We look at 10 crystals of space group P-3m1 that contain nitrogen. The table gives their Debye temperature and lattice parameter a. The values were calculated in UPET with PET-MAD-S 1.6.

| crystal | elastic Debye temperature (K) | a (Å) |
|---|---|---|
| Lu2InN3 | 450 | 3.33 |
| Hf2VN3 | 523 | 3.16 |
| HfRu2N3 | 523 | 3.23 |
| Zr2HfN3 | 542 | 3.24 |
| HfW2MoN4 | 558 | 2.89 |
| HfTiN2 | 569 | 3.10 |
| Ga2InN3 | 587 | 3.09 |
| Zr3Mo3C2N4 | 603 | 3.10 |
| NbMoN2 | 715 | 2.89 |
| TiMoN2 | 770 | 2.89 |

TiMoN2 has the highest Debye temperature in the table, 770 K. The lowest Debye temperature belongs to Lu2InN3, with 450 K. Sort the crystals by lattice parameter a. The Debye temperature then mostly falls. So a larger lattice parameter a tends to mean a lower Debye temperature. The trend has exceptions. One is Zr3Mo3C2N4. Its lattice parameter a is 3.10 Å, above the 2.89 Å of HfW2MoN4. But its Debye temperature, 603 K, is higher than the 558 K of HfW2MoN4. 4 crystals in the table contain molybdenum. Their mean Debye temperature is 662 K. The other crystals have a mean Debye temperature of 532 K.